**Mean nearest-neighbour distance, density of states near the Fermi level and density for a set of crystals of two elements**

Here you find 8 crystals of two elements with their mean nearest-neighbour distance, density of states near the Fermi level and density, all calculated with r2SCAN+rVV10 using VASP 6.6.1.

```
crystal    structure  mean nearest-neighbour distance (Å)  DOS within 0.2 eV of the Fermi level (states/eV per atom)  density (g/cm³)
TiPd7          Fm-3m                                2.754                                                      1.028            11.15
AlIr7          Fm-3m                                2.712                                                      0.724            20.19
Ge3Pb          P-6m2                                2.511                                                      0.124             6.54
AcH2        fluorite                                2.553                                                      0.285             7.42
ZrPt3     Cu3Au type                                2.839                                                      0.151            17.35
ZrMo2    cubic Laves                                2.836                                                      0.515             8.62
PdSe2      CdI2 type                                2.526                                                      0.382             7.34
Fe3Pd     Cu3Au type                                2.631                                                      0.975             8.83
```

A larger mean nearest-neighbour distance tends to come with a higher density here, although the pattern is not strict. Among the exceptions I count ZrMo2 and AlIr7. Here the crystal with the larger mean nearest-neighbour distance, ZrMo2 (2.836 Å against 2.712 Å), has the lower density (8.62 g/cm³ against 20.19 g/cm³). Compare ZrPt3 and ZrMo2: almost equal in mean nearest-neighbour distance, at 2.839 Å and 2.836 Å, yet far apart in density, at 17.35 g/cm³ and 8.62 g/cm³.